For 6 films that contain ruthenium, we calculated the density of states near the Fermi level and work function. The calculations used PBE and were carried out in PySCF. These calculations start from structures relaxed with PBEsol.

\begin{tabular}{lrrrr}
\hline
crystal & crystal structure & film & DOS within 0.2 eV of the Fermi level (states/eV per atom) & work function (eV) \\
\hline
PtRu3(111) & Cu3Au type & 4.4 Å & 1.510 & 5.3 \\
IrRu(110) & P4/mmm & 5.7 Å & 1.423 & 5.2 \\
Pt3Ru2Sn4(111) & – & 11 Å, Ru at the surface & 0.934 & 5.2 \\
RuSi(110) & CsCl type & 12.4 Å & 0.279 & 5.1 \\
RuMo(11-20) & WC type & 6.8 Å & 1.188 & 4.2 \\
LaRu2Si2(100) & I4/mmm & 4.2 Å & 0.809 & 4.1 \\
\hline
\end{tabular}

PtRu3(111) has the largest work function in the table. The smallest belongs to LaRu2Si2(100). As a rule, the density of states near the Fermi level is higher where the work function is larger. Pt3Ru2Sn4(111) and RuMo(11-20) go against this tendency. Pt3Ru2Sn4(111) has the larger work function, 5.2 eV against 4.2 eV. Yet its density of states near the Fermi level is lower, 0.934 states/eV per atom against 1.188 states/eV per atom.